Using VASP and PBEsol, we calculated the volume per atom and net spin moment per atom for 15 crystals that contain silver, and the table shows the results.

| crystal | volume per atom (Å³) | net moment per atom (μB) |
|---|---|---|
| Li2EuAg3 (Cmmm) | 19.467 | 1.2 |
| Co2CuAg3 (P2/m) | 13.890 | 0.6 |
| MnAgP (P-62m) | 14.987 | 1.2 |
| Mn2CuAgSb2 (P-4m2) | 17.585 | 0.0 |
| GdCoAgB2 (I-4m2) | 12.524 | 1.5 |
| EuAg3 (Fm-3m) | 20.858 | 1.7 |
| Ni2Ag7Sn3 (P3m1) | 17.665 | 0.0 |
| InCoAgAu (I-4m2) | 16.035 | 0.0 |
| Mn2AgAuAs2 (P-4m2) | 16.648 | 1.2 |
| CoAg (CsCl type) | 13.605 | 0.8 |
| Co3Ag5PdSn3 (P3m1) | 16.052 | 0.3 |
| Mn3AgN (P-4m2) | 11.590 | 0.0 |
| EuNiAgP2 (I-4m2) | 16.130 | 1.3 |
| FeAg3 (Cu3Au type) | 15.729 | 0.7 |
| NiAg2Rh (P4/mmm) | 14.258 | 0.2 |

Sorting the crystals by net spin moment per atom does not bring any clear order to their volumes per atom. On average, the net spin moment per atom is 1.4 μB for the 3 crystals that contain europium and 0.5 μB for the others. One caution applies here. Whether every one of these crystals can be made is not something such calculations reveal, and some are known only on paper.